Here we turn to 12 fluorine-doped crystals. Their change in volume per atom and maximum atomic spin moment, as calculated with PBEsol in the unnamed code, are listed in the table that follows.

```
crystal,crystal structure,defect,change in volume (%),max. spin moment of an atom (μB)
Y2Ti2O7,Fd-3m,"F-doped, cell of 44 atoms",0.4,0.20
SrRuTeO6,P312,"F-doped, cell of 27 atoms",1.1,1.09
V2Mn2O7,C2/m,"F-doped, cell of 33 atoms",1.5,3.72
Li3AsO4,Pmn2_1,"F-doped, cell of 32 atoms",1.7,0.13
ThO2,fluorite,"F-doped, cell of 24 atoms",0.7,0.04
CaCO3,R-3c,"F-doped, cell of 40 atoms",0.4,0.23
TiNiO3,R-3,"F-doped, cell of 40 atoms",0.8,1.48
BaSi2,Pnma,"F-doped, cell of 24 atoms",-0.3,0.07
Na2SO4,Fddd,"F-doped, cell of 28 atoms",3.0,0.16
CuMoO4,P-1,"F-doped, cell of 24 atoms",-1.4,0.53
Ca2PtO4,Pbam,"F-doped, cell of 28 atoms",1.5,0.43
SrRuO3,Imma,"F-doped, cell of 30 atoms",0.9,0.86
```

In the table, F-doped Na2SO4 has the largest change in volume per atom and F-doped CuMoO4 the smallest, with values of 3.0 % and -1.4 % respectively. The maximum atomic spin moment does not appear to follow the change in volume per atom in any clear way across this table.